Minimum direct gaps across crystals that contain gallium

I calculated the minimum direct gaps for 13 crystals that contain gallium with HSE06@PBE, using GPAW, and put the results in the table below. The atomic positions and cells were relaxed with PBE first, and the calculations here were run on those structures. The mean atomic mass is taken from the formula, not from any of the calculations.

```
crystal           mean atomic mass (u)  minimum direct gap (eV)
AlGa2P3 (I-4m2)                  43.23                      2.5
YGa4InN6 (Cm)                    47.22                      2.4
YGaN2 (P-4m2)                    46.66                      2.8
AlGaO3 (I4/mcm)                  28.94                      1.7
CaYGaO4 (I4mm)                   37.53                      5.9
GaAlP2 (Cm)                      39.66                      2.4
Al2Ga2PN3 (Fmm2)                 33.30                      2.1
Al8GaInAs10 (Cm)                 57.48                      2.0
YGaN2 (I4_1/amd)                 46.66                      2.8
AlGa4N5 (Cm)                     37.59                      3.2
Sr2GaSbO6 (I4/m)                 46.27                      2.7
Ga8AsP7 (F-43m)                  53.10                      2.1
Al5GaP5N (Cm)                    31.13                      1.6
```

There's no clear trend linking the minimum direct gap to the mean atomic mass among these crystals. For the 4 crystals that contain yttrium, the mean minimum direct gap is 3.5 eV. For all the others it is 2.3 eV.

CaYGaO4 and AlGa4N5 are practically tied on mean atomic mass (37.53 u vs. 37.59 u), while the minimum direct gap differs clearly (5.9 eV vs. 3.2 eV). The minimum direct gap ranges from 1.6 eV for Al5GaP5N up to 5.9 eV for CaYGaO4.